In the table that follows, 10 films that contain calcium are listed together with their work function and density of states near the Fermi level, as calculated with r2SCAN in VASP 6.6.1. The crystal structures had been relaxed beforehand with PBEsol.

| crystal | crystal structure | film | work function (eV) | DOS within 0.2 eV of the Fermi level (states/eV per atom) |
|---|---|---|---|---|
| CaMgSi4(11-20) | – | 8 Å, Mg at the surface | 4.7 | 0.29 |
| CaPd2As2(100) | I4/mmm | 6.4 Å | 4.1 | 0.37 |
| CaSi2(10-11) | R-3m | 12.9 Å | 4.0 | 0.39 |
| Ca2GeSn(010) | – | 9 Å, Ca at the surface | 3.5 | 0.57 |
| CaCd3(111) | Cu3Au type | 7.9 Å | 3.4 | 0.50 |
| CaMnSn(100) | P4/nmm | 8.9 Å | 3.3 | 0.69 |
| CaHg(110) | – | 10 Å, Hg at the surface | 3.3 | 0.70 |
| CaLaCd2(110) | – | 11 Å, Ca at the surface | 3.2 | 0.61 |
| Ca2Cu(010) | Pnma | 8.3 Å | 3.0 | 0.72 |
| Ca2P(10-11) | R-3m | 10.6 Å | 2.5 | 0.46 |

A tendency is seen for the work function to decrease as the density of states near the Fermi level increases: crystals with a higher density of states near the Fermi level mostly show a smaller work function. The tendency does not hold for CaMnSn(100) and Ca2P(10-11). Here CaMnSn(100) has the higher density of states near the Fermi level (0.69 states/eV per atom, against 0.46 states/eV per atom for Ca2P(10-11)), but its work function, 3.3 eV, is larger than the 2.5 eV found for Ca2P(10-11).